Consider the 6 point defects in crystals that contain aluminium in the table below, whose defect formation energy and gap between filled and empty levels have been obtained from PBE calculations run in Quantum ESPRESSO.

| crystal | crystal structure | defect | defect formation energy (eV) | gap between filled and empty levels (eV) |
|---|---|---|---|---|
| GaAlP2 | Cm | Al-on-Ga antisite (site 2 of 2), cell of 32 atoms | −0.429 | 1.53 |
| AlGaIn3N5 | R3m | N vacancy (site 3 of 5), cell of 29 atoms | 3.643 | 0.00 |
| AlIn2N3 | P3m1 | In-on-Al antisite (site 1 of 2), cell of 36 atoms | 2.088 | 0.25 |
| Al2In4Sb3As3 | Cm | Sb vacancy (next to 4 In), cell of 23 atoms | 1.507 | 0.00 |
| Al2GaInN4 | Pm | Al-on-In antisite, cell of 32 atoms | −3.541 | 1.72 |
| AlGa5As5P | Pm | As vacancy (site 5 of 5), cell of 23 atoms | 2.988 | 0.00 |

As a rule, though not without exceptions, a higher defect formation energy goes together with a smaller gap between filled and empty levels in this table. A case that runs against it is the In-on-Al antisite in AlIn2N3, whose defect formation energy of 2.088 eV exceeds the 1.507 eV of the Sb vacancy in Al2In4Sb3As3, while its gap between filled and empty levels of 0.25 eV is larger than the value for the Sb vacancy in Al2In4Sb3As3, 0.00 eV. In what follows the defects are neutral, and the energies assume that atoms are exchanged with the pure elements.